## The bulk modulus and elastic constant C33 of crystals that contain aluminium

This section turns to 20 crystals that contain aluminium, whose bulk modulus and elastic constant C33 were computed with PBEsol as implemented in the unnamed code and are listed in the table that follows.

| crystal | structure | bulk modulus (GPa) | C33 (GPa) |
|---|---|---|---|
| TiTaAl2Ru4 | R-3m | 242.48 | 395 |
| TaAlPt2 | P4/mmm | 233.20 | 274 |
| Ti2Al3C4 | P6_3/mmc | 202.95 | 345 |
| TaAlCN | P3m1 | 199.96 | 351 |
| Y2ScAlN4 | R3m | 192.09 | 396 |
| Al3CoNiPt | P4mm | 190.42 | 226 |
| MgHfAl2O6 | R3 | 186.82 | 272 |
| Al2Ni3Cu3 | P-4m2 | 178.45 | 225 |
| ZrNb3Al2C2 | P3m1 | 170.89 | 287 |
| Zr2AlN | P6_3/mmc | 151.76 | 254 |
| Al3Co2 | P-3m1 | 150.02 | 312 |
| Al2Co | CdI2 type | 123.65 | 290 |
| Ti2AlCu | P3m1 | 118.24 | 256 |
| Al5GaP3N3 | P3m1 | 117.11 | 232 |
| AlCuC2O6 | R-3 | 109.79 | 124 |
| Al5SbAsP3 | R3m | 74.53 | 147 |
| AlGaAsP3 | P3m1 | 67.76 | 110 |
| Al2GaB3Sb6 | P3m1 | 67.50 | 171 |
| InAlSb2 | I-42d | 48.18 | 71 |
| ZnAl2Te4 | P-42m | 38.06 | 56 |

Of all the crystals listed, Y2ScAlN4 shows the highest elastic constant C33 (396 GPa), while the lowest elastic constant C33 belongs to ZnAl2Te4 (56 GPa). The elastic constant C33 and the bulk modulus broadly move together in this set, so that crystals with a higher elastic constant C33 mostly show a higher bulk modulus as well. Al2Co runs against this tendency: its elastic constant C33 of 290 GPa is higher than that of Al3CoNiPt (226 GPa), yet its bulk modulus, 123.65 GPa, is lower than the 190.42 GPa found for Al3CoNiPt. A further exception is found for Al3Co2 and MgHfAl2O6. Of the two, Al3Co2 has the higher elastic constant C33 (312 GPa against 272 GPa), yet its bulk modulus of 150.02 GPa is lower than the 186.82 GPa of MgHfAl2O6. For the 3 crystals that contain antimony, the elastic constant C33 averages 130 GPa, whereas for the remaining crystals it averages 259 GPa.